Effective electron mass, effective hole mass and band gap for crystals of three elements

Using CP2K with PBEsol, we calculated the effective electron mass, effective hole mass and band gap of 9 crystals of three elements, and the results are collected in the table. All crystal structures had been relaxed with LDA before these calculations. The mean atomic mass needs no calculation beyond the formula itself.

```
crystal,electron mass (mₑ),hole mass (mₑ),mean atomic mass (u),band gap (eV)
Ba3Sn2As4 (P2_1/c),0.5,1.1,105.5,0.6
Al3Sb2As (Imm2),0.3,0.2,66.6,0.9
MgZnSe2 (P6_3mc),0.1,0.3,61.9,1.6
Ta3SbO10 (Pmm2),0.6,1.9,58.9,1.3
Ta3NbO10 (Pm),0.5,1.9,56.8,1.9
MgZn2S3 (Cc),0.2,0.4,41.9,2.5
Sr2CaF6 (P-3m1),0.5,3.0,36.6,7.0
AlGaO3 (C2/m),0.3,4.0,28.9,3.3
SiGeO4 (P2_1),0.5,2.4,27.5,4.2
```

Across the table, band gap mostly falls as mean atomic mass increases, so a higher mean atomic mass tends to mean a smaller band gap. Consider MgZnSe2 and Ta3SbO10. Although the mean atomic mass of MgZnSe2 is higher (61.9 u against 58.9 u), its band gap is larger: 1.6 eV against 1.3 eV.